## Maximum atomic spin moments results for crystals that contain silver

Calculations with revPBE in FLEUR were carried out for 7 crystals that contain silver. The table lists the resulting maximum atomic spin moments. Structural relaxation had been done separately, with PBEsol. The mean atomic mass listed was obtained from the formula of each crystal.

```
crystal            mean atomic mass (u)  max. spin moment of an atom (μB)
Co2AgPd (P2/m)                     83.0                               1.9
CoAg3 (Cmmm)                       95.6                               1.8
CoAgAu2 (C2/m)                    140.2                               1.8
CeGa2Ag2 (I4/mmm)                  99.1                               0.6
NiAg (P4/mmm)                      83.3                               0.3
NiAg (Cmmm)                        83.3                               0.3
NiAg (CsCl type)                   83.3                               0.2
```

Co2AgPd came out with the largest maximum atomic spin moment, 1.9 μB. At the other end, NiAg (CsCl type) gave 0.2 μB. Sorting the entries by maximum atomic spin moment did not bring any order into the mean atomic mass. Of the entries, 3 contain cobalt. Their mean maximum atomic spin moment was 1.8 μB, against 0.3 μB for the others.